Results of a calculation of effective hole mass and band gap for crystals that contain antimony

In a series of FLEUR calculations with WC, the effective hole mass and band gap were determined for 11 crystals that contain antimony, and the table summarizes the outcome. All calculations start from crystal structures that had been relaxed beforehand with PBE. The mean atomic mass listed for each crystal follows from its formula alone and does not come from the calculations.

| crystal | hole mass (mₑ) | mean atomic mass (u) | band gap (eV) |
|---|---|---|---|
| ScSbO4 (Cmmm) | 1.6 | 38.45 | 1.38 |
| K2AgSb (Cmcm) | 1.3 | 76.96 | 1.13 |
| K2CuSb (Cmcm) | 1.3 | 65.88 | 1.08 |
| ZrCoSb (half-Heusler) | 1.3 | 90.64 | 1.05 |
| Sr4Sb2O (I4/mmm) | 0.3 | 87.14 | 0.97 |
| K2LiSb (Cmcm) | 1.5 | 51.72 | 0.78 |
| Al4Sb3As (P-43m) | 0.2 | 68.52 | 0.67 |
| Al4SbAs3 (P-43m) | 0.2 | 56.81 | 0.65 |
| Pb2SbCl (P3m1) | 1.1 | 142.90 | 0.41 |
| Pb2SbBr (P3m1) | 0.9 | 154.02 | 0.38 |
| Al2SbP (R3m) | 0.2 | 51.67 | 0.31 |

Splitting the table into the 3 crystals that contain aluminium and the rest, we obtain mean effective hole mass values of 0.2 mₑ and 1.2 mₑ, respectively. As a rule, though not without exceptions, the crystals with a larger effective hole mass are also those with a larger band gap. An exception to the trend appears when Pb2SbBr is compared with Al4Sb3As. The effective hole mass of Pb2SbBr, 0.9 mₑ, is larger than that of Al4Sb3As, 0.2 mₑ, and still its band gap is smaller, 0.38 eV against 0.67 eV.